# Calculated density and minimum optical phonon frequency of crystals that contain arsenic

The table below lists the density and minimum optical phonon frequency of 17 crystals that contain arsenic, calculated with PBEsol in GPAW 26.7.0.

| crystal | structure | density (g/cm³) | min. optical phonon at Γ (cm⁻¹) |
|---|---|---|---|
| Ni2BiAs | P-6m2 | 10.171 | 117.85 |
| CaAuAs | half-Heusler | 7.550 | 99.18 |
| TlAsS2 | R-3m | 6.497 | 46.51 |
| In3AgAs2Te2 | P-4m2 | 5.861 | 28.28 |
| Ga6SbAs5 | P31m | 5.305 | 48.19 |
| VZn2BAs4 | I-4 | 5.259 | 53.78 |
| Al2BiAs | P3m1 | 5.164 | 40.76 |
| Ga4SbAs5 | I-4 | 5.147 | 59.93 |
| In4AsP3 | I-42m | 5.019 | 59.56 |
| Ga3AlAs4 | P3m1 | 4.836 | 47.11 |
| Ga3AlAs4 | Pmm2 | 4.834 | 68.26 |
| AlIn4As2P3 | Cm | 4.795 | 49.35 |
| Ga2AsP | P-4m2 | 4.677 | 82.70 |
| TiCdAsP | R3m | 4.591 | 48.80 |
| Al2GaSb2As | Imm2 | 4.554 | 61.75 |
| Al4BiAs3 | P3m1 | 4.500 | 32.19 |
| AlInAsP | P3m1 | 4.281 | 63.82 |

The density and the minimum optical phonon frequency do not appear to be related in any clear way here. The highest density in the table belongs to Ni2BiAs, at 10.171 g/cm³. The lowest belongs to AlInAsP, at 4.281 g/cm³.